# Results for crystals of two elements: band gap and density

This page gives calculated band gap and density for 9 crystals of two elements. The calculations were done in the unnamed code at the rVV10 level.

```json
[
  {"crystal": "NbN (rock salt)", "band gap (eV)": 0.0, "density (g/cm³)": 8.00},
  {"crystal": "CS2 (Pnma)", "band gap (eV)": 2.6, "density (g/cm³)": 1.69},
  {"crystal": "Bi2Te3 (R-3m)", "band gap (eV)": 0.2, "density (g/cm³)": 7.35},
  {"crystal": "ThCu2 (P6/mmm)", "band gap (eV)": 0.0, "density (g/cm³)": 9.98},
  {"crystal": "AlN (wurtzite)", "band gap (eV)": 4.1, "density (g/cm³)": 3.18},
  {"crystal": "SnTe (Pnma)", "band gap (eV)": 0.3, "density (g/cm³)": 6.00},
  {"crystal": "ZrSe2 (P2_1/c)", "band gap (eV)": 0.4, "density (g/cm³)": 5.67},
  {"crystal": "NbO2 (R3m)", "band gap (eV)": 0.0, "density (g/cm³)": 5.49},
  {"crystal": "ThTe3 (P2_1/m)", "band gap (eV)": 0.3, "density (g/cm³)": 6.99}
]
```

There is a rough trend that the density is lower where the band gap is larger. The trend breaks for ThTe3 and NbO2. ThTe3 has a band gap of 0.3 eV and NbO2 one of 0.0 eV, yet the density is 6.99 g/cm³ for ThTe3 and 5.49 g/cm³ for NbO2, so higher for ThTe3. In terms of density, CS2 sits at the low end with 1.69 g/cm³ and ThCu2 at the high end with 9.98 g/cm³.